Films with (110) faces compared by ionisation energy, electron affinity and surface energy

For 8 films with (110) faces, the following table gives the ionisation energy, electron affinity and surface energy as calculated with RPBE in SIESTA.

| crystal | crystal structure | film | ionisation energy (eV) | electron affinity (eV) | surface energy (J/m²) |
|---|---|---|---|---|---|
| BSb(110) | zinc blende | 9.2 Å | 4.60 | 4.253 | 1.074 |
| AlN(110) | zinc blende | 9.3 Å | 5.61 | 2.932 | 2.272 |
| TiO2(110) | rutile | 6.6 Å | 7.13 | 4.857 | 0.186 |
| KNaAu2(110) | P4/mmm | 5.3 Å | 2.78 | 2.564 | 0.256 |
| LuN(110) | rock salt | 10.1 Å | 2.51 | 2.022 | 2.362 |
| SiGeO4(110) | I4_1md | 8.6 Å | 8.18 | 5.783 | 0.626 |
| Sn4PbTe5(110) | I4/mmm | 6.4 Å | 4.13 | 3.300 | 0.053 |
| ZrSiO4(110) | I4_1/amd | 7.0 Å | 7.49 | 3.538 | 1.028 |

Of all the crystals in the table, SiGeO4(110) has the highest ionisation energy at 8.18 eV, while LuN(110) has the lowest ionisation energy at 2.51 eV. As a rule of thumb, the electron affinity tends to be larger where the ionisation energy is higher. There are exceptions.

Not every crystal fits, though. AlN(110) has a higher ionisation energy than BSb(110) (5.61 eV against 4.60 eV), yet a smaller electron affinity (2.932 eV against 4.253 eV). Taking the 3 crystals that contain oxygen on their own, their ionisation energy averages 7.60 eV. For the remaining crystals the mean is 3.93 eV.